Calculations with PBE in the unnamed code gave the mean nearest-neighbour distance and bulk modulus of the 16 crystals of space group Pm-3m listed here.

| crystal | mean nearest-neighbour distance (Å) | bulk modulus (GPa) |
|---|---|---|
| CoNi3Si8 | 2.33 | 151 |
| Ti3InN4 | 2.19 | 237 |
| Sn4As3P | 2.88 | 66 |
| Al8Fe4Co3Ni | 2.47 | 178 |
| Zr4Se3S | 2.71 | 114 |
| Sn4TeSe3 | 3.08 | 48 |
| Sn4Te3Se | 3.16 | 43 |
| Sc3InC | 2.47 | 98 |
| Ca3SnO | 2.62 | 55 |
| Ba3SrO4 | 2.75 | 72 |
| Zr3InN4 | 2.32 | 208 |
| MnPd2Sb | 2.74 | 120 |
| SrCd3O4 | 2.44 | 110 |
| Ga3InB | 2.44 | 58 |
| Hf3InN4 | 2.30 | 222 |
| Y4BiSb3 | 3.12 | 59 |

Ti3InN4 had the highest bulk modulus in the table (237 GPa), and Sn4Te3Se had the lowest bulk modulus (43 GPa). As a tendency, the bulk modulus was lower for crystals with a larger mean nearest-neighbour distance. One exception was MnPd2Sb: its mean nearest-neighbour distance was larger than that of Ga3InB (2.74 Å against 2.44 Å), yet its bulk modulus was higher (120 GPa against 58 GPa). The mean nearest-neighbour distance of Al8Fe4Co3Ni (2.47 Å) was close to that of Ga3InB (2.44 Å). Their bulk modulus, however, was clearly different, at 178 GPa and 58 GPa. For Ti3InN4 237 GPa, Zr3InN4 208 GPa, Hf3InN4 222 GPa, in which one element moved down its group, the bulk modulus did not follow a single direction. The 3 crystals that contain nitrogen had a mean bulk modulus of 222 GPa, the others one of 90 GPa.